### Calculated net spin moments per atom of crystals of three elements

For 12 crystals of three elements, the net spin moments per atom were calculated with HSE06 using the unnamed plane-wave code. The results are given in the table. Atomic positions and cell parameters were taken from earlier relaxations with LDA. The column of mean atomic masses follows from the formulas and requires no calculation of the crystals.

| crystal | structure | mean atomic mass (u) | net moment per atom (μB) |
|---|---|---|---|
| MnZnS2 | P4/mmm | 46 | 1.245 |
| CuRhF8 | Imm2 | 32 | 0.200 |
| MnMoO4 | P2/c | 36 | 0.500 |
| TiVO4 | Cmmm | 27 | 0.167 |
| EuRu4P12 | Im-3 | 55 | 0.399 |
| Fe2SeO | I-4m2 | 52 | 1.889 |
| TiGaO3 | R3c | 33 | 0.200 |
| Zn3CuO4 | C2/m | 40 | 0.125 |
| MnZnTe2 | R3m | 94 | 1.250 |
| BaCoO2 | P3_121 | 57 | 0.750 |
| TiAlO3 | R3c | 25 | 0.200 |
| MnCdO2 | P3m1 | 50 | 1.248 |

Of the crystals in the table, Fe2SeO has the largest net spin moment per atom (1.889 μB) and Zn3CuO4 the smallest net spin moment per atom (0.125 μB). A larger net spin moment per atom is mostly accompanied by a higher mean atomic mass in this table. One deviation concerns MnZnS2 and EuRu4P12: with 1.245 μB against 0.399 μB, MnZnS2 has the larger net spin moment per atom, yet its mean atomic mass, 46 u, is lower than the 55 u of EuRu4P12. A further exception is CuRhF8: its net spin moment per atom of 0.200 μB is larger than that of Zn3CuO4 (0.125 μB), yet its mean atomic mass of 32 u is lower than that of Zn3CuO4 (40 u). A similar net spin moment per atom does not imply a similar mean atomic mass, as seen for MnZnTe2 (1.250 μB, 94 u) and MnCdO2 (1.248 μB, 50 u). Grouping the table by whether the crystals contain titanium gives a mean net spin moment per atom of 0.189 μB for those 3 crystals and 0.845 μB for the others.